This table contains calculated values of electron affinity, ionisation energy and surface energy for 10 films with (11-20) faces. The calculations used LDA and were carried out in CP2K.

| crystal | crystal structure | film | electron affinity (eV) | ionisation energy (eV) | surface energy (J/m²) |
|---|---|---|---|---|---|
| AgBr(11-20) | wurtzite | 17.4 Å | 5.1 | 6.26 | 0.1 |
| MgZn2CdO4(11-20) | P3m1 | 6.5 Å | 4.7 | 6.18 | 1.2 |
| Cd2TeSe(11-20) | P3m1 | 8.9 Å | 4.2 | 5.68 | 0.3 |
| InAgSe2(11-20) | P3m1 | 8.6 Å | 4.9 | 5.62 | 0.3 |
| AlGaSbP(11-20) | R3m | 4.1 Å | 3.9 | 5.55 | 0.6 |
| Cd2HgTe2Se(11-20) | P3m1 | 9.0 Å | 4.2 | 5.35 | 0.3 |
| Y2O3(11-20) | P-3m1 | 7.3 Å | 1.8 | 4.66 | 1.8 |
| LaYO3(11-20) | P3m1 | 3.8 Å | 1.8 | 4.59 | 1.2 |
| NaYAsBr(11-20) | R3m | 12.4 Å | 2.9 | 4.37 | 0.8 |
| GeSn2C(11-20) | R3m | 7.8 Å | 4.2 | 4.33 | 0.8 |

In general, where the surface energy is higher, the electron affinity is smaller. MgZn2CdO4(11-20) and AlGaSbP(11-20) deviate from this tendency. MgZn2CdO4(11-20) has the higher surface energy of the two (1.2 J/m² against 0.6 J/m²), yet its electron affinity is larger than that of AlGaSbP(11-20) (4.7 eV against 3.9 eV). Of the crystals in the table, 3 contain oxygen. Their mean surface energy is 1.4 J/m², compared with 0.5 J/m² for the others.